## Computed ionisation energy, mean nearest-neighbour distance and minimum direct gap for single layers

All entries in the table come from revPBE+D3(BJ) calculations in CP2K and give the ionisation energy, mean nearest-neighbour distance and minimum direct gap of 12 single layers.

```
crystal    ionisation energy (eV)  mean nearest-neighbour distance (Å)  minimum direct gap (eV)
BN                            5.7                               1.4473                    4.687
AlN                           5.2                               1.7944                    3.964
GaN                           5.2                               1.8605                    2.511
GeSnSe2S2                     6.0                               2.5320                    0.475
CuI                           4.6                               2.6361                    2.196
BiIO                          6.5                               2.7033                    2.063
Bi2S3                         6.3                               2.7815                    1.509
CdBr2                         7.1                               2.8031                    3.416
InTe                          5.0                               2.8350                    1.758
Bi4Te3S3                      5.7                               2.8709                    1.438
Bi2Se3                        5.8                               2.8975                    1.369
Bi2Te3                        5.3                               3.0891                    1.284
```

BN has the largest minimum direct gap (4.687 eV) and GeSnSe2S2 the smallest minimum direct gap (0.475 eV). A larger mean nearest-neighbour distance mostly goes with a smaller minimum direct gap, though not in every case.

Exceptions exist. One is InTe, whose mean nearest-neighbour distance of 2.8350 Å is larger than the 2.5320 Å of GeSnSe2S2, while its minimum direct gap of 1.758 eV is larger than the 0.475 eV of GeSnSe2S2. The 3 crystals that contain nitrogen have a mean minimum direct gap of 3.721 eV, the others one of 1.723 eV. Bi2S3 and CdBr2 have nearly the same mean nearest-neighbour distance, 2.7815 Å and 2.8031 Å, but their minimum direct gap differs clearly, 1.509 eV against 3.416 eV.